## Calculated mean nearest-neighbour distance and density, crystals of space group R3m that contain selenium

Below: mean nearest-neighbour distance and density for 20 crystals of space group R3m that contain selenium, as calculated with r2SCAN in VASP 6.6.1. Mean atomic mass was not a result of the runs. It was worked out from each formula.

| crystal | mean nearest-neighbour distance (Å) | density (g/cm³) | mean atomic mass (u) |
|---|---|---|---|
| Ca2TeSe | 2.9028 | 3.00 | 71.68 |
| ZnCdSe2 | 2.5042 | 5.42 | 83.93 |
| Hg2SeS | 2.5963 | 7.62 | 128.05 |
| Cd2Hg2Te3Se | 2.7741 | 6.66 | 135.97 |
| BiSbSe3 | 2.8368 | 6.94 | 113.53 |
| SnPbSe2 | 2.8804 | 6.75 | 120.96 |
| Tl3BiSe3 | 2.8781 | 7.88 | 151.29 |
| Cd3Sn2Te4Se | 3.0342 | 6.75 | 116.40 |
| MgCd3Se2S2 | 2.5629 | 4.58 | 72.95 |
| CdPbSeS | 2.8484 | 7.24 | 107.66 |
| Cd8Se5S3 | 2.5985 | 5.23 | 86.89 |
| KSe3Br | 2.7036 | 3.35 | 71.18 |
| Zn3CdSeS3 | 2.3863 | 4.63 | 60.46 |
| AlTlSeS | 2.6886 | 6.35 | 85.60 |
| Cd2SeS | 2.5751 | 5.14 | 83.96 |
| NaSeCN | 1.6872 | 2.47 | 31.99 |
| AlHgSbSe | 2.5453 | 6.04 | 107.08 |
| GaCdSbSe | 2.5664 | 5.51 | 95.72 |
| Zn2SeS | 2.3621 | 4.76 | 60.45 |
| SnPbTeSe | 3.0882 | 7.16 | 133.12 |

At the top of the range for mean nearest-neighbour distance stood SnPbTeSe with 3.0882 Å, and at the bottom stood NaSeCN with 1.6872 Å. In most cases, a crystal with a larger mean nearest-neighbour distance also showed a higher mean atomic mass.

Against this tendency, the mean atomic mass of Ca2TeSe (71.68 u) was lower than that of Hg2SeS (128.05 u), even though Ca2TeSe had the larger mean nearest-neighbour distance (2.9028 Å against 2.5963 Å). With one element replaced by the next one down its group, the mean nearest-neighbour distance went up each time (Zn2SeS 2.3621 Å, Cd2SeS 2.5751 Å, Hg2SeS 2.5963 Å). Similar mean nearest-neighbour distance did not mean similar mean atomic mass here. For Ca2TeSe and Tl3BiSe3 the mean nearest-neighbour distance was 2.9028 Å and 2.8781 Å, while the mean atomic mass was 71.68 u and 151.29 u.

Some of these crystals exist only on paper. Calculations of this kind gave no indication whether all of them can be made.